The table lists the elastic constant C11 and band gap of 7 crystals that contain selenium. All values were calculated with SCAN in VASP.

| crystal | structure | C11 (GPa) | band gap (eV) |
|---|---|---|---|
| InSe | rock salt | 76.08 | 0.000 |
| PbSe | rock salt | 131.89 | 0.567 |
| SnPb3Te3Se | P4/mmm | 81.95 | 0.000 |
| Ba3SeS2 | P-6m2 | 67.03 | 2.455 |
| SnSe | rock salt | 138.26 | 0.000 |
| ZnSe | zinc blende | 96.59 | 1.827 |
| HgSe | zinc blende | 60.68 | 0.000 |

For these crystals, knowing the elastic constant C11 does not help to guess the band gap. No crystal in the table has an elastic constant C11 above that of SnSe, which is 138.26 GPa. No crystal has one below that of HgSe, which is 60.68 GPa.